# Lattice parameter b, density and minimum direct gap of crystals of space group P222

Calculations with r2SCAN in VASP 6.6.1 were carried out for 6 crystals of space group P222, and the resulting lattice parameter b, density and minimum direct gap are collected in the table.

| crystal | b (Å) | density (g/cm³) | minimum direct gap (eV) |
|---|---|---|---|
| Mg2Cd3Hg3Se8 | 6.124 | 5.904 | 0.83 |
| Mg2Cd3Hg3S8 | 5.860 | 5.178 | 1.32 |
| Mg2Cd3Hg3Te8 | 6.553 | 5.961 | 0.87 |
| GaInCdS4 | 5.607 | 4.138 | 2.00 |
| GaInCdSe4 | 5.833 | 5.243 | 1.33 |
| GaInCdTe4 | 6.268 | 5.539 | 1.00 |

Where a crystal has a higher density than another, its minimum direct gap is in most cases smaller. An exception is found for Mg2Cd3Hg3Te8 and Mg2Cd3Hg3Se8: Mg2Cd3Hg3Te8 has the higher density of the two (5.961 g/cm³ against 5.904 g/cm³), yet its minimum direct gap is larger (0.87 eV against 0.83 eV). The series Mg2Cd3Hg3S8 5.178 g/cm³, Mg2Cd3Hg3Se8 5.904 g/cm³, Mg2Cd3Hg3Te8 5.961 g/cm³ differs only in one element, taken from successive rows of the same group. The density rises steadily along it.

It cannot be concluded from such calculations that every one of these crystals can be synthesised. Some are known only as hypothetical structures.